Table of minimum optical phonon frequency and minimum direct gap for crystals of space group P6_3mc

The table lists minimum optical phonon frequency and minimum direct gap for 10 crystals of space group P6_3mc, calculated with r2SCAN+rVV10 in the unnamed code.

| crystal | min. optical phonon at Γ (cm⁻¹) | minimum direct gap (eV) |
|---|---|---|
| MoTeSe | 24.6 | 1.31 |
| TiSiO4 | -42.5 | 4.60 |
| ZnPbS2 | 23.9 | 2.13 |
| GaInS2 | 21.6 | 1.48 |
| GaInSe2 | 17.6 | 0.92 |
| ZnPbTe2 | 19.2 | 1.63 |
| Ga2TeSe | 17.3 | 0.89 |
| ZnIn2S4 | 19.4 | 0.53 |
| SnSiO4 | -122.7 | 3.74 |
| GaInTe2 | 16.3 | 0.68 |

Here the minimum direct gap and the minimum optical phonon frequency are not clearly related. Crystals that contain indium (4 in all) average 0.90 eV in minimum direct gap, against 2.38 eV for the remaining ones. In the series GaInS2 1.48 eV, GaInSe2 0.92 eV, GaInTe2 0.68 eV, the minimum direct gap decreases with each step down the group. Negative frequencies in the table denote imaginary modes, so the structure is not stable in this form.